Calculations with PBEsol in Quantum ESPRESSO supplied the maximum atomic spin moment and defect formation energy shown for the 9 oxygen vacancies in this table.

```
crystal,crystal structure,defect,max. spin moment of an atom (μB),defect formation energy (eV)
TiAlO3,R3c,"O vacancy, cell of 39 atoms",0.6,6.17
La2CrFeO6,R-3,"O vacancy, cell of 29 atoms",3.5,4.53
ScV2AgO7,C2,"O vacancy (site 3 of 4), cell of 32 atoms",0.5,4.39
MgAl4CuO8,F-43m,"O vacancy (next to 3 Al and 1 Cu), cell of 27 atoms",0.0,3.82
Li2CrO4,Cmcm,"O vacancy (2-fold site), cell of 27 atoms",0.9,3.26
MnO2,P4_2/mnm,"O vacancy, cell of 23 atoms",2.6,3.04
ZnNi3O4,R-3m,"O vacancy (next to 4 Ni and 2 Zn), cell of 31 atoms",1.3,2.77
Mg2ZnCuO4,P-6m2,"O vacancy (next to 3 Cu and 2 Mg), cell of 31 atoms",0.4,2.69
CoO,R-3m,"O vacancy, cell of 27 atoms",2.3,2.50
```

Within this table there is no discernible connection between the defect formation energy and the maximum atomic spin moment. The defect energies are for neutral defects, where atoms are exchanged with the pure elements.